## Calculated gap between filled and empty levels and maximum atomic spin moment for point defects in crystals that contain nitrogen

For 17 point defects in crystals that contain nitrogen, we calculated the gap between filled and empty levels and maximum atomic spin moment with r2SCAN, using the unnamed plane-wave code. The results are given below. The calculations start from structures previously relaxed with PBEsol.

\begin{tabular}{lrrrr}
\hline
crystal & crystal structure & defect & gap between filled and empty levels (eV) & max. spin moment of an atom (μB) \\
\hline
Ge5SnN8 & Pm & Ge vacancy (site 1 of 5), cell of 27 atoms & 0.09 & 0.73 \\
Sc3Ga2InN6 & Cm & Pb-doped, cell of 48 atoms & 0.06 & 0.15 \\
Si3N4 & I-43d & N interstitial, cell of 57 atoms & 1.28 & 0.25 \\
ZrHf2Sn3N8 & P1 & N vacancy (site 5 of 8), cell of 27 atoms & 0.11 & 0.10 \\
Al3Ga2InN6 & Cm & Eu-doped, cell of 48 atoms & 0.70 & 5.90 \\
ScAl2N3 & P6\_3mc & Fe-doped, cell of 36 atoms & 1.64 & 3.45 \\
Sn3N4 & P31c & Sn vacancy (site 1 of 2), cell of 27 atoms & 0.44 & 0.74 \\
SiGe5N8 & Pm & Ge vacancy (site 1 of 5), cell of 27 atoms & 0.25 & 0.68 \\
Hf3N2O3 & Cmcm & Nb-doped, cell of 32 atoms & 0.46 & 0.44 \\
GaAlN2 & P-4m2 & N vacancy, cell of 31 atoms & 0.24 & 0.07 \\
MgGa2GeN4 & I-4 & Mg-on-Ge antisite, cell of 32 atoms & 0.00 & 0.29 \\
TiSi2Ge3N8 & Pm & S-doped, cell of 42 atoms & 0.27 & 0.32 \\
TaNbAl2N4O2 & P1 & N vacancy (site 1 of 4), cell of 29 atoms & 0.64 & 0.14 \\
ScAl3Ga2N6 & Cm & Ga vacancy (site 1 of 2), cell of 35 atoms & 0.39 & 0.52 \\
Si2GeN4 & Pm & Ge vacancy (site 1 of 2), cell of 41 atoms & 0.00 & 0.79 \\
SrTaNO2 & C2/m & Ta vacancy (site 2 of 3), cell of 39 atoms & 0.00 & 0.89 \\
InBiC3N6 & R3c & Sn-doped, cell of 44 atoms & 0.27 & 0.17 \\
\hline
\end{tabular}

No systematic trend connects the maximum atomic spin moment with the gap between filled and empty levels in the table. Averaged over the 5 crystals that contain aluminium, the maximum atomic spin moment is 2.02 μB, against 0.46 μB for the other crystals.